We calculate the density and mean nearest-neighbour distance of 9 crystals that contain platinum with r2SCAN in the unnamed code, and the following table reports the results. The calculations do not produce the mean atomic mass. We obtain it from the formula.

```json
[
  {"crystal": "Al6PtRu5", "structure": "C2/m", "density (g/cm³)": 8.9, "mean nearest-neighbour distance (Å)": 2.566, "mean atomic mass (u)": 72},
  {"crystal": "Rb2PtCl6", "structure": "Fm-3m", "density (g/cm³)": 3.9, "mean nearest-neighbour distance (Å)": 2.602, "mean atomic mass (u)": 64},
  {"crystal": "CsRbPtCl6", "structure": "F-43m", "density (g/cm³)": 4.0, "mean nearest-neighbour distance (Å)": 2.619, "mean atomic mass (u)": 70},
  {"crystal": "AlCuPt2", "structure": "P4/mmm", "density (g/cm³)": 14.5, "mean nearest-neighbour distance (Å)": 2.643, "mean atomic mass (u)": 120},
  {"crystal": "Pt4Bi7Sb", "structure": "R3", "density (g/cm³)": 12.8, "mean nearest-neighbour distance (Å)": 2.762, "mean atomic mass (u)": 197},
  {"crystal": "PtBi2", "structure": "Pa-3", "density (g/cm³)": 13.1, "mean nearest-neighbour distance (Å)": 2.798, "mean atomic mass (u)": 204},
  {"crystal": "CdPt3", "structure": "Cu3Au type", "density (g/cm³)": 18.0, "mean nearest-neighbour distance (Å)": 2.831, "mean atomic mass (u)": 174},
  {"crystal": "La3GdPt4Bi4", "structure": "P-43m", "density (g/cm³)": 11.1, "mean nearest-neighbour distance (Å)": 2.960, "mean atomic mass (u)": 183},
  {"crystal": "LaPtSb", "structure": "half-Heusler", "density (g/cm³)": 9.5, "mean nearest-neighbour distance (Å)": 2.962, "mean atomic mass (u)": 152}
]
```

The mean nearest-neighbour distance spans a range from 2.566 Å for Al6PtRu5 to 2.962 Å for LaPtSb. Crystals with a larger mean nearest-neighbour distance mostly have a higher mean atomic mass as well. Compare LaPtSb with Pt4Bi7Sb. The mean nearest-neighbour distance of LaPtSb is larger (2.962 Å against 2.762 Å), while its mean atomic mass is lower (152 u against 197 u).